Using SIESTA 5.4.2 at the PBE level, we have calculated the volume per atom and formation energy of 14 crystals of space group Pmm2, and the table below sets them side by side.

```json
[
  {"crystal": "Cu3BiP", "volume per atom (Å³)": 18.64, "formation energy (eV/atom)": 0.2309},
  {"crystal": "BaSrTi2O6", "volume per atom (Å³)": 12.80, "formation energy (eV/atom)": -3.2748},
  {"crystal": "W5MoN6", "volume per atom (Å³)": 10.41, "formation energy (eV/atom)": -0.3269},
  {"crystal": "ZnHgTeSe", "volume per atom (Å³)": 29.17, "formation energy (eV/atom)": -0.3715},
  {"crystal": "Co3Ir", "volume per atom (Å³)": 11.98, "formation energy (eV/atom)": 0.0130},
  {"crystal": "HfCrN2", "volume per atom (Å³)": 10.13, "formation energy (eV/atom)": -1.0808},
  {"crystal": "Nb2CuBiO6", "volume per atom (Å³)": 12.65, "formation energy (eV/atom)": -1.7528},
  {"crystal": "Ba2LaInCu2O7", "volume per atom (Å³)": 15.41, "formation energy (eV/atom)": -2.0095},
  {"crystal": "BaCaPI", "volume per atom (Å³)": 44.93, "formation energy (eV/atom)": -1.2644},
  {"crystal": "InCdAg2", "volume per atom (Å³)": 20.17, "formation energy (eV/atom)": -0.0438},
  {"crystal": "InCuAg2", "volume per atom (Å³)": 17.66, "formation energy (eV/atom)": 0.0317},
  {"crystal": "Nb3Zn", "volume per atom (Å³)": 17.47, "formation energy (eV/atom)": 0.0847},
  {"crystal": "PtIrW2", "volume per atom (Å³)": 15.33, "formation energy (eV/atom)": -0.2820},
  {"crystal": "AlGaSbN", "volume per atom (Å³)": 19.23, "formation energy (eV/atom)": -0.2027}
]
```

Within this set of crystals, the volume per atom and the formation energy vary without any clear connection between them. The volume per atom is largest for BaCaPI, where it reaches 44.93 Å³, and smallest for HfCrN2, where it comes to 10.13 Å³.